Computed distance to the site's neighbours and substitution energy for zirconium-doped crystals that contain molybdenum

The table lists the distance to the site's neighbours and substitution energy of 9 zirconium-doped crystals that contain molybdenum. All values come from calculations with PET-MAD-S 1.6 in UPET 0.3.1.

```
crystal	crystal structure	defect	mean distance to neighbours (Å)	substitution energy (eV)
Ta3Mo2C5	C2/m	Zr-doped, cell of 30 atoms	2.2821	-0.796
MoP	WC type	Zr-doped, cell of 36 atoms	2.5228	-0.932
TaWMoN3	P3m1	Zr-doped, cell of 24 atoms	2.2536	-3.598
NbMoN2	P3m1	Zr-doped, cell of 32 atoms	2.3108	-0.978
HfMoN2	P-6m2	Zr-doped, cell of 36 atoms	2.3099	0.038
TaMo	CsCl type	Zr-doped, cell of 32 atoms	2.8390	0.626
MoSi2	P6_222	Zr-doped, cell of 27 atoms	2.6766	0.381
WMo2	CdI2 type	Zr-doped, cell of 27 atoms	2.8062	-0.044
Mo	bcc	Zr-doped, cell of 32 atoms	2.8072	-0.240
```

At 2.8390 Å, the distance to the site's neighbours of Zr-doped TaMo is the largest in the table. The smallest distance to the site's neighbours belongs to Zr-doped TaWMoN3, with 2.2536 Å. The substitution energy and the distance to the site's neighbours mostly rise together: a higher substitution energy usually comes with a larger distance to the site's neighbours.

Compared with Zr-doped NbMoN2, Zr-doped Ta3Mo2C5 has a higher substitution energy (-0.796 eV against -0.978 eV) and still a distance to the site's neighbours that is smaller (2.2821 Å against 2.3108 Å). The mean distance to the site's neighbours is 2.2914 Å for the 3 crystals that contain nitrogen and 2.6557 Å for all other entries.